Surface energy, mean nearest-neighbour distance, work function and density of states near the Fermi level of films that contain silicon

The surface energy, mean nearest-neighbour distance, work function and density of states near the Fermi level given below for 7 films that contain silicon come from calculations with PBEsol in the unnamed plane-wave code.

| crystal | crystal structure | film | surface energy (J/m²) | mean nearest-neighbour distance (Å) | work function (eV) | DOS within 0.2 eV of the Fermi level (states/eV per atom) |
|---|---|---|---|---|---|---|
| Si4Ge3SnC2(010) | Cm | 5.5 Å | 1.24 | 2.046 | 4.889 | 0.37 |
| Pt4SiGe(100) | C2/m | 13.3 Å | 1.36 | 2.426 | 5.066 | 0.26 |
| HfTiSi2Ge2(110) | F222 | 4.3 Å | 1.49 | 2.566 | 4.140 | 0.52 |
| HfPtSi2(010) | Pmn2_1 | 5.7 Å | 1.74 | 2.480 | 4.512 | 0.50 |
| ZrTiSi4(010) | Amm2 | 7.2 Å | 2.14 | 2.490 | 4.400 | 0.64 |
| Zr2SiGe(010) | Pmn2_1 | 21.0 Å | 2.29 | 2.616 | 2.750 | 0.43 |
| Ru2Si(100) | Pnma | 10.5 Å | 2.86 | 2.438 | 4.509 | 0.86 |

- At one end of the range sits Pt4SiGe(100), whose work function is 5.066 eV, and at the other end sits Zr2SiGe(010), with 2.750 eV.
- The mean nearest-neighbour distance tends to run against the work function, being smaller for most crystals whose work function is larger.
- Pt4SiGe(100) and Si4Ge3SnC2(010) go against this tendency: with a work function of 5.066 eV, Pt4SiGe(100) exceeds Si4Ge3SnC2(010) (4.889 eV) in this respect, yet its mean nearest-neighbour distance, 2.426 Å, is larger than that of Si4Ge3SnC2(010), 2.046 Å.